## Change in volume per atom, distance to the site's neighbours and maximum gap near the Fermi level of point defects in crystals that contain magnesium from calculation

Calculations with PBEsol+D3(BJ) in SIESTA provided the change in volume per atom, distance to the site's neighbours and maximum gap near the Fermi level of the 6 point defects in crystals that contain magnesium listed here.

| crystal | crystal structure | defect | change in volume (%) | mean distance to neighbours (Å) | max. gap near the Fermi level (eV) |
|---|---|---|---|---|---|
| MgZnO2 | P-4m2 | Al-doped, cell of 32 atoms | 0.0 | 1.81 | 1.938 |
| MgZnSn2O6 | R3 | Al-doped, cell of 40 atoms | -0.2 | 1.94 | 1.618 |
| MgZn4O5 | R3m | 6.67% N | 0.6 | 1.99 | 0.985 |
| Mg4Te3Se | P-4m2 | P-doped, cell of 32 atoms | -0.6 | 2.53 | 2.084 |
| MgCl2 | R-3m | 6.25% Se, +2% biaxial strain in the (0001) plane | -0.3 | 2.59 | 3.807 |
| Mg3P2 | Pn-3m | 6.25% Se | 0.4 | 2.78 | 0.753 |

The largest distance to the site's neighbours belongs to Mg3P2 with 6.25% Se (2.78 Å). The smallest belongs to Al-doped MgZnO2 (1.81 Å). For these crystals, the maximum gap near the Fermi level and the distance to the site's neighbours appear unrelated. Of the crystals in the table, 3 contain oxygen. Their mean distance to the site's neighbours is 1.91 Å, while the others average 2.63 Å.